### Computed heat capacity at 300 K and minimum optical phonon frequency for a set of crystals of space group I-4

The following table reports calculated heat capacity at 300 K and minimum optical phonon frequency for 8 crystals of space group I-4. The calculations were made with PET-OMAD-S, and UPET was used throughout.

```
crystal,isobaric heat capacity at 300 K (J/(K·mol of atoms)),min. optical phonon at Γ (cm⁻¹)
BNO4,13,294.16
Al2CdTe4,24,50.67
AlPO4,16,116.17
ZnGa2S4,22,105.00
In2CdSe4,24,57.36
In2CdS4,23,70.55
Al2HgS4,22,63.60
In2CdTe4,25,45.65
```

In general, a higher minimum optical phonon frequency is accompanied by a lower heat capacity at 300 K, though the relation is not strict. Compare In2CdS4 and Al2HgS4: the minimum optical phonon frequency is higher for In2CdS4 (70.55 cm⁻¹ against 63.60 cm⁻¹), whereas the heat capacity at 300 K of In2CdS4 is higher (23 J/(K·mol of atoms) against 22 J/(K·mol of atoms)). This does not follow the tendency. The minimum optical phonon frequency ranges from 45.65 cm⁻¹ for In2CdTe4 to 294.16 cm⁻¹ for BNO4.